## Calculated minimum direct gaps of crystals that contain niobium

This section reports the minimum direct gaps of 8 crystals that contain niobium. The values were computed at the vdW-DF-cx level using VASP 6.6.1. The crystal structures had been relaxed with PBE before these calculations. The mean atomic mass is determined by the formula and does not depend on the calculations.

```
crystal    structure  minimum direct gap (eV)  mean atomic mass (u)
Nb2RuWO8        Cmm2                    0.213                  49.9
Ba2NbGaO6       Pmm2                    1.530                  53.3
TaNbAg2O6        R-3                    1.559                  58.6
K2TaNbO6       Fm-3m                    1.727                  44.8
NbNO          P2_1/c                    1.756                  41.0
Na2TaNbO6        R-3                    2.220                  41.6
Li2TaNbO6        R-3                    2.833                  38.4
YNbO4           P2/c                    3.691                  41.0
```

The minimum direct gap ranges from 0.213 eV for Nb2RuWO8 to 3.691 eV for YNbO4. The minimum direct gap and the mean atomic mass tend to move in opposite directions. TaNbAg2O6 and Nb2RuWO8 run against this tendency. TaNbAg2O6 has the larger minimum direct gap (1.559 eV against 0.213 eV), yet its mean atomic mass is higher (58.6 u against 49.9 u).